Listed below are the change in volume per atom and distance to the site's neighbours of 11 point defects in crystals that contain silicon, each of them calculated at the PBE level with GPAW.

```
crystal  crystal structure                                                                 defect  change in volume (%)  mean distance to neighbours (Å)
Si3Ge                 Fmm2                                                                4.17% P                 -0.33                           2.3801
PtSi                  Pnma                                                                 25% Sb                 10.30                           2.8558
SiGe5                   Cm  In-doped, +1.5% biaxial strain in the (11-20) plane, cell of 24 atoms                  1.16                           2.6104
SiGe2                 Cmcm                                              B-doped, cell of 24 atoms                 -3.69                           2.1417
Si5Ge                 P2/m                                                                   5% B                 -3.92                           2.0781
SiGe                  C2/c                                             Co-doped, cell of 32 atoms                 -0.91                           2.2655
Si6Ge5C               Pmm2                                             Sb-doped, cell of 24 atoms                  3.36                           2.5958
BaSi2               P4_132                                             Zn-doped, cell of 24 atoms                  0.41                           2.5019
Si2Sn                P-3m1                                              B-doped, cell of 24 atoms                 -3.65                           2.2368
Si3Ge2                C2/m                                                                16.7% B                 -8.88                           2.1011
SiC                 P6_3mc                                                                5.56% P                 -0.57                           1.8334
```

Within this set, PtSi with 25% Sb has the largest distance to the site's neighbours, at 2.8558 Å, whereas SiC with 5.56% P has the smallest distance to the site's neighbours, at 1.8334 Å. Looking across the table, the distance to the site's neighbours is mostly larger where the change in volume per atom is larger, even if this does not hold for every pair of crystals. An exception can be seen in SiC with 5.56% P compared with B-doped SiGe2, since SiC with 5.56% P has a larger change in volume per atom (-0.57 % as opposed to -3.69 %) but a smaller distance to the site's neighbours (1.8334 Å as opposed to 2.1417 Å).